Calculated lattice thermal conductivity at 300 K, band gap and mean nearest-neighbour distance of crystals that contain mercury

The table below gives the lattice thermal conductivity at 300 K, band gap and mean nearest-neighbour distance of 6 crystals that contain mercury, calculated with r2SCAN in the unnamed code.

| crystal | lattice thermal conductivity at 300 K (W/(m K)) | band gap (eV) | mean nearest-neighbour distance (Å) |
|---|---|---|---|
| CdHg3Te4 (P-43m) | 0.88 | 0.00 | 2.84 |
| HgS (R3m) | 0.88 | 0.00 | 2.57 |
| HgTe (zinc blende) | 1.27 | 0.00 | 2.85 |
| HgCdTe2 (P-4m2) | 1.29 | 0.28 | 2.84 |
| Cd3HgTe4 (P-43m) | 1.91 | 0.69 | 2.84 |
| HgO (P3_221) | 1.48 | 1.73 | 2.03 |

On the whole, a higher lattice thermal conductivity at 300 K goes with a larger band gap. Compare Cd3HgTe4 with HgO: the lattice thermal conductivity at 300 K is 1.91 W/(m K) for Cd3HgTe4 and 1.48 W/(m K) for HgO, so higher for Cd3HgTe4, whereas the band gap of Cd3HgTe4, 0.69 eV, is smaller than that of HgO, 1.73 eV.